**Calculated layer spacing, band gap and electron affinity of sheets that contain bromine**

Listed below are 7 sheets that contain bromine together with their layer spacing, band gap and electron affinity. Each value comes from a calculation with LDA in CP2K.

```json
[
  {"crystal": "CrSBr", "form": "2 layers", "layer spacing (Å)": 7.861, "band gap (eV)": 0.20, "electron affinity (eV)": 5.5},
  {"crystal": "CrGaS2Br2", "form": "2 layers", "layer spacing (Å)": 7.844, "band gap (eV)": 0.26, "electron affinity (eV)": 5.6},
  {"crystal": "CrBrO", "form": "2 layers", "layer spacing (Å)": 8.082, "band gap (eV)": 0.27, "electron affinity (eV)": 4.9},
  {"crystal": "CrBr3", "form": "2 layers", "layer spacing (Å)": 5.925, "band gap (eV)": 1.30, "electron affinity (eV)": 4.9},
  {"crystal": "ZrBrN", "form": "3 layers", "layer spacing (Å)": 8.483, "band gap (eV)": 1.73, "electron affinity (eV)": 5.0},
  {"crystal": "CdBr2", "form": "parallel, Br over Cd", "layer spacing (Å)": 6.112, "band gap (eV)": 2.96, "electron affinity (eV)": 4.4},
  {"crystal": "ZnCdBr2Cl2", "form": "2 layers", "layer spacing (Å)": 5.908, "band gap (eV)": 3.20, "electron affinity (eV)": 4.1}
]
```

At the upper end of the band gap values is ZnCdBr2Cl2, with 3.20 eV. At the lower end is CrSBr, with 0.20 eV. In most cases, a larger band gap goes together with a smaller electron affinity. One exception: ZrBrN has a larger band gap than CrBrO (1.73 eV against 0.27 eV), while the electron affinity of ZrBrN is larger (5.0 eV against 4.9 eV). Splitting the table by whether the crystals contain chromium gives 4 crystals with a mean band gap of 0.51 eV, and a mean of 2.63 eV for the rest.